**Calculated density, band gap and mean nearest-neighbour distance, crystals of three elements**

I computed density, band gap and mean nearest-neighbour distance for 10 crystals of three elements with revPBE+D3, using SIESTA. The results are in the table. The mean atomic mass follows from the formula alone.

```
crystal   structure  density (g/cm³)  band gap (eV)  mean nearest-neighbour distance (Å)  mean atomic mass (u)
ZnHgSe2       P-4m2              7.0            0.3                                 2.49                   106
Zn3HgSe4      P-43m              6.2            1.0                                 2.47                    89
Zn2CdTe3     C222_1              5.6            1.2                                 2.69                   104
GaIn2As3      I-4m2              5.3            0.0                                 2.59                    87
AlGaO3          R3c              5.2            3.7                                 1.89                    29
Cd3SeS2        Imm2              5.1            1.1                                 2.55                    80
Ga2TeSe         R3m              5.0            0.3                                 2.53                    87
MgZnTe2       P-4m2              4.6            1.9                                 2.71                    86
Ga4AsP3       P-43m              4.3            1.4                                 2.40                    56
AlB3N4         Imm2              2.5            2.4                                 1.51                    14
```

The mean atomic mass and the density tend to rise together in this table. One exception: MgZnTe2 has a higher mean atomic mass than AlGaO3, 86 u against 29 u, but its density is lower, 4.6 g/cm³ against 5.2 g/cm³. For MgZnTe2 the volume per atom is 31.245 Å³, for AlGaO3 only 9.295 Å³. This outweighs the heavier atoms of MgZnTe2, so MgZnTe2 ends up less dense, as density is mean atomic mass over volume per atom. The density is highest for ZnHgSe2, with 7.0 g/cm³, and lowest for AlB3N4, with 2.5 g/cm³. revPBE+D3 tends to give band gaps below the measured values.